This table contains calculated values of the maximum gap near the Fermi level and distance to the site's neighbours for 11 point defects in crystals that contain sulfur. The calculations were made with LDA in CP2K 2026.2.

| crystal | crystal structure | defect | max. gap near the Fermi level (eV) | mean distance to neighbours (Å) |
|---|---|---|---|---|
| Mg3Zn5S8 | Pm | Al-doped, cell of 32 atoms | 2.099 | 2.30 |
| Cd4Se3S | Pm | 8.33% As | 0.349 | 2.55 |
| SnS2 | Fd-3m | I-doped, cell of 48 atoms | 0.788 | 2.99 |
| Ga2TeS | P-6m2 | 6.25% Zn, +1.5% biaxial strain in the (0001) plane | 0.312 | 2.53 |
| MoTeS | Cm | Sc-doped, cell of 27 atoms | 0.613 | 2.74 |
| CdS | wurtzite | 12.5% As, −0.8% biaxial strain in the (0001) plane | 0.508 | 2.56 |
| GeS2 | – | 25% In, sheet | 1.368 | 2.42 |
| CuInS2 | P-4m2 | 25% Zn | 0.250 | 2.32 |
| Cd2HgS3 | Imm2 | In-doped, −0.75% biaxial strain in the (001) plane, cell of 30 atoms | 0.233 | 2.49 |
| MoS2 | R3m | 12.5% As | 0.388 | 2.51 |
| ZnS | zinc blende | Br-doped, cell of 32 atoms | 1.924 | 2.61 |

- The largest distance to the site's neighbours in the table is found for I-doped SnS2 (2.99 Å), the smallest for Al-doped Mg3Zn5S8 (2.30 Å).
- The distance to the site's neighbours and the maximum gap near the Fermi level do not appear to be related in any clear way here.
- For Al-doped Mg3Zn5S8 and CuInS2 with 25% Zn, the distance to the site's neighbours is almost the same (2.30 Å, 2.32 Å), whereas the maximum gap near the Fermi level is clearly different (2.099 eV, 0.250 eV).